Listed below are the density, volume per atom and effective electron mass of 11 crystals of space group C2 that contain oxygen. All values were calculated with PBEsol using GPAW.

```
crystal    density (g/cm³)  volume per atom (Å³)  electron mass (mₑ)
SiO2                 1.913                 17.38               0.581
Si3GeO8              2.711                 14.54               0.602
Ti2GeO6              2.923                 16.69               1.803
HfSi3O8              3.054                 17.70               0.614
B3AsO6               3.092                 10.92               1.382
SnO2                 3.116                 26.77               0.732
ScInSi2O7            4.187                 11.82               0.516
Ge2SnO6              4.529                 14.66               0.388
LaLuSi2O7            5.412                 13.44               0.507
LaYNb2O8             5.869                 12.77               1.247
LaLuTa2O8            8.800                 12.64               1.439
```

An effective electron mass of 1.803 mₑ is calculated for Ti2GeO6, the largest value in the table. The smallest, 0.388 mₑ, belongs to Ge2SnO6. No systematic connection between the volume per atom and the effective electron mass can be made out from the values listed. Crystals that contain silicon, 5 in number, have a mean effective electron mass of 0.564 mₑ. For the others the mean is 1.165 mₑ.